The following table gives band gap, mean nearest-neighbour distance and effective hole mass for 9 crystals that contain cadmium. Each value is a calculated one. The method is optB88-vdW, and the program is CP2K.

```json
[
  {"crystal": "CdS", "structure": "zinc blende", "band gap (eV)": 0.9, "mean nearest-neighbour distance (Å)": 2.58, "hole mass (mₑ)": 0.255},
  {"crystal": "Sc2CdS4", "structure": "spinel", "band gap (eV)": 1.0, "mean nearest-neighbour distance (Å)": 2.56, "hole mass (mₑ)": 0.444},
  {"crystal": "Zn3CdSeS3", "structure": "P3m1", "band gap (eV)": 1.2, "mean nearest-neighbour distance (Å)": 2.39, "hole mass (mₑ)": 0.324},
  {"crystal": "CsLuCdTe3", "structure": "Cmcm", "band gap (eV)": 1.5, "mean nearest-neighbour distance (Å)": 3.05, "hole mass (mₑ)": 0.340},
  {"crystal": "CsCdCl3", "structure": "cubic perovskite", "band gap (eV)": 1.7, "mean nearest-neighbour distance (Å)": 2.87, "hole mass (mₑ)": 0.622},
  {"crystal": "CsLuCdSe3", "structure": "Cmcm", "band gap (eV)": 2.0, "mean nearest-neighbour distance (Å)": 2.85, "hole mass (mₑ)": 0.454},
  {"crystal": "Ca2CdSnF8", "structure": "P4mm", "band gap (eV)": 2.5, "mean nearest-neighbour distance (Å)": 2.25, "hole mass (mₑ)": 4.872},
  {"crystal": "CsLuCdS3", "structure": "Cmcm", "band gap (eV)": 2.6, "mean nearest-neighbour distance (Å)": 2.72, "hole mass (mₑ)": 0.627},
  {"crystal": "CdF2", "structure": "fluorite", "band gap (eV)": 2.9, "mean nearest-neighbour distance (Å)": 2.36, "hole mass (mₑ)": 2.743}
]
```

In most cases, a larger effective hole mass comes with a larger band gap. An exception is Sc2CdS4. Its effective hole mass of 0.444 mₑ is larger than the 0.324 mₑ of Zn3CdSeS3. Its band gap of 1.0 eV is smaller than the 1.2 eV of Zn3CdSeS3.

The mean effective hole mass is 0.412 mₑ for the 4 crystals that contain sulfur. It is 1.806 mₑ for the remaining ones. In this table, the effective hole mass of Ca2CdSnF8 is the largest, at 4.872 mₑ. That of CdS is the smallest, at 0.255 mₑ.